## Energy above the bulk, layer spacing and mean nearest-neighbour distance for a set of sheets that contain selenium

Calculations with rev-vdW-DF2, performed in VASP 6.6.1, yield the energy above the bulk, layer spacing and mean nearest-neighbour distance of the 9 sheets that contain selenium listed below.

| crystal | form | energy above the bulk (J/m²) | layer spacing (Å) | mean nearest-neighbour distance (Å) |
|---|---|---|---|---|
| Bi2Te2Se | 3 layers | 0.4 | 10.034 | 3.04 |
| Sc2Te2Se | 2 layers | 0.4 | 9.855 | 2.83 |
| Bi3SbTeSe3S2 | 2 layers | 0.3 | 9.642 | 2.85 |
| CdSnTeSe | 3 layers | 0.3 | 8.125 | 2.78 |
| TaSeS | 2 layers | 0.4 | 6.269 | 2.52 |
| HfSnSe4 | 3 layers | 0.3 | 6.199 | 2.69 |
| ZrSe2 | 3 layers | 0.4 | 6.150 | 2.70 |
| SnSeS | 3 layers | 0.3 | 5.982 | 2.65 |
| SnSe | 4 layers | 0.5 | 5.829 | 2.76 |

The largest layer spacing in the table belongs to Bi2Te2Se, with 10.034 Å, and the smallest to SnSe, with 5.829 Å. A larger layer spacing goes, as a rule, with a larger mean nearest-neighbour distance. The tendency does not hold for TaSeS and SnSe. With a layer spacing of 6.269 Å, TaSeS exceeds SnSe (5.829 Å), but the mean nearest-neighbour distance of TaSeS, 2.52 Å, is smaller than that of SnSe, 2.76 Å. The 4 crystals that contain tellurium have a mean layer spacing of 9.414 Å. For the remaining crystals the mean is 6.086 Å.